Runs with CHGNet 0.3.0 in the chgnet package give the surface energy and mean nearest-neighbour distance of 12 films with (101) faces shown below.

| crystal | crystal structure | film | surface energy (J/m²) | mean nearest-neighbour distance (Å) |
|---|---|---|---|---|
| CuO(101) | P4_2/mmc | 7.6 Å | 0.49 | 1.8865 |
| FeNi(101) | P4/mmm | 12.4 Å | 1.08 | 2.4750 |
| CaCo2As2(101) | I4/mmm | 11.0 Å | 0.80 | 2.4333 |
| BaCo2As2(101) | I4/mmm | 3.8 Å | 0.72 | 2.5161 |
| Hf3Si2(101) | P4/mbm | 4.8 Å | 1.67 | 2.6353 |
| BaFe2As2(101) | I4/mmm | 7.6 Å | 0.43 | 2.5328 |
| CrSb2(101) | I4/mcm | 8.6 Å | 0.15 | 2.7042 |
| KFe2As2(101) | I4/mmm | 7.2 Å | 0.56 | 2.5452 |
| LaCo2Ge2(101) | I4/mmm | 11.4 Å | 0.91 | 2.4638 |
| SrCo2As2(101) | I4/mmm | 3.8 Å | 0.83 | 2.5016 |
| CaFe2As2(101) | I4/mmm | 7.5 Å | 0.71 | 2.4503 |
| NiPt(101) | P4/mmm | 13.0 Å | 1.24 | 2.6130 |

Sorted by mean nearest-neighbour distance, the crystals show no clear pattern in surface energy. Of all entries, CuO(101) shows the smallest mean nearest-neighbour distance, 1.8865 Å, and CrSb2(101) the largest mean nearest-neighbour distance, 2.7042 Å.